**Fermi velocity and volume per atom for a set of crystals that contain tin**

The table below lists the Fermi velocity and volume per atom of 12 crystals that contain tin, calculated with PBEsol in Quantum ESPRESSO 7.5. The column for mean atomic mass needs no calculation, since it follows from the chemical formula.

| crystal | mean Fermi velocity (×10⁵ m/s) | volume per atom (Å³) | mean atomic mass (u) |
|---|---|---|---|
| ScNi2Sn (Heusler) | 3.8 | 14.7 | 70 |
| CuPd2Sn (Heusler) | 9.1 | 15.1 | 99 |
| Cu2AgSn (Heusler) | 12.1 | 15.3 | 88 |
| NiAu2Sn (Heusler) | 5.9 | 16.5 | 143 |
| ScPd2Sn (Heusler) | 4.9 | 17.1 | 94 |
| ScPt2Sn (Heusler) | 6.5 | 17.4 | 138 |
| CuPd2Sn (P-6m2) | 6.2 | 17.6 | 99 |
| SnGeSiC (Pmm2) | 8.1 | 17.9 | 58 |
| AlAu2Sn (P-6m2) | 10.8 | 20.3 | 135 |
| In2NiSn (Heusler) | 6.0 | 20.6 | 102 |
| InSn (CsCl type) | 13.4 | 25.9 | 117 |
| GeSn2Pb (P3m1) | 4.2 | 32.9 | 129 |

For the crystals listed, the Fermi velocity and the volume per atom appear to be unrelated in any clear way. Of all entries, ScNi2Sn has the lowest Fermi velocity at 3.8 ×10⁵ m/s, and InSn the highest at 13.4 ×10⁵ m/s. For the 3 crystals in the table that contain scandium, the mean Fermi velocity comes to 5.1 ×10⁵ m/s. The remaining crystals have a mean of 8.4 ×10⁵ m/s. The series ScNi2Sn 3.8 ×10⁵ m/s, ScPd2Sn 4.9 ×10⁵ m/s, ScPt2Sn 6.5 ×10⁵ m/s replaces one element by the next heavier one in its group, and the Fermi velocity increases each time.